# Computed volume per atom, formation energy and net spin moment per atom for crystals of space group Pmm2

We calculated the volume per atom, formation energy and net spin moment per atom of 9 crystals of space group Pmm2 with rev-vdW-DF2, using VASP. The results are given in the table. The mean atomic mass is not a calculated result. It follows from the formula. Some of these crystals exist only on paper. The calculations do not show whether all of them can be made.

```json
[
  {"crystal": "CrAlCl2O2", "volume per atom (Å³)": 15.38, "formation energy (eV/atom)": -2.144, "net moment per atom (μB)": 0.500, "mean atomic mass (u)": 30.31},
  {"crystal": "LaCoSO2", "volume per atom (Å³)": 14.84, "formation energy (eV/atom)": -1.970, "net moment per atom (μB)": 0.047, "mean atomic mass (u)": 52.38},
  {"crystal": "MnSnBr2O2", "volume per atom (Å³)": 20.14, "formation energy (eV/atom)": -1.292, "net moment per atom (μB)": 0.000, "mean atomic mass (u)": 60.91},
  {"crystal": "NiSnCl2O2", "volume per atom (Å³)": 17.24, "formation energy (eV/atom)": -1.141, "net moment per atom (μB)": 0.333, "mean atomic mass (u)": 46.72},
  {"crystal": "Cr4S3Br4O", "volume per atom (Å³)": 21.15, "formation energy (eV/atom)": -0.966, "net moment per atom (μB)": 1.000, "mean atomic mass (u)": 53.31},
  {"crystal": "CrGaS2Cl2", "volume per atom (Å³)": 20.26, "formation energy (eV/atom)": -0.942, "net moment per atom (μB)": 0.500, "mean atomic mass (u)": 42.79},
  {"crystal": "Mn2SeI2O", "volume per atom (Å³)": 24.65, "formation energy (eV/atom)": -0.705, "net moment per atom (μB)": 1.359, "mean atomic mass (u)": 76.44},
  {"crystal": "CrBiS2Br2", "volume per atom (Å³)": 26.71, "formation energy (eV/atom)": -0.696, "net moment per atom (μB)": 0.500, "mean atomic mass (u)": 80.82},
  {"crystal": "Cr2TeI2O", "volume per atom (Å³)": 25.29, "formation energy (eV/atom)": -0.534, "net moment per atom (μB)": 1.015, "mean atomic mass (u)": 83.57}
]
```

The largest net spin moment per atom in the table is that of Mn2SeI2O, 1.359 μB. The smallest is that of MnSnBr2O2, 0.000 μB. In general, a larger volume per atom goes with a larger net spin moment per atom, with some exceptions. MnSnBr2O2 and CrAlCl2O2 go against this tendency. The volume per atom of MnSnBr2O2 is larger (20.14 Å³ against 15.38 Å³), yet its net spin moment per atom is smaller (0.000 μB against 0.500 μB).